**Table of bulk modulus, shear modulus, Debye temperature and Poisson's ratio for crystals of space group C2/m**

This table collects the calculated bulk modulus, shear modulus, Debye temperature and Poisson's ratio of 11 crystals of space group C2/m. All values come from PBEsol calculations carried out in VASP 6.6.1.

```
crystal    bulk modulus (GPa)  shear modulus (GPa)  elastic Debye temperature (K)  Poisson's ratio
YSc4N5                  202.6               153.91                          817.8             0.20
Al4GeO8                 181.0                99.66                          772.7             0.27
NbP2                    166.7               110.43                          591.6             0.23
NbAs2                   139.3                98.35                          453.0             0.22
Mg                       37.7                20.36                          395.5             0.27
ScInCu2O4               139.4                38.76                          376.5             0.37
NbSb2                   108.7                76.41                          353.4             0.22
K2NaN9                   20.2                 4.83                          213.5             0.39
Mg3BiSb                  42.5                17.60                          208.7             0.32
PbSbS2Br                 32.3                15.82                          183.2             0.29
GeSn2Te4                 36.4                14.14                          158.7             0.33
```

Of the crystals listed, YSc4N5 has the highest bulk modulus (202.6 GPa) and K2NaN9 the lowest bulk modulus (20.2 GPa). There is a general tendency for a higher bulk modulus to be accompanied by a higher shear modulus. One departure from the tendency involves Al4GeO8 and NbP2. Although Al4GeO8 has the higher bulk modulus of the two, at 181.0 GPa against 166.7 GPa, its shear modulus of 99.66 GPa is lower than the 110.43 GPa of NbP2. The series NbP2 166.7 GPa, NbAs2 139.3 GPa, NbSb2 108.7 GPa, in which one element moves down its group, shows a bulk modulus that falls at every step.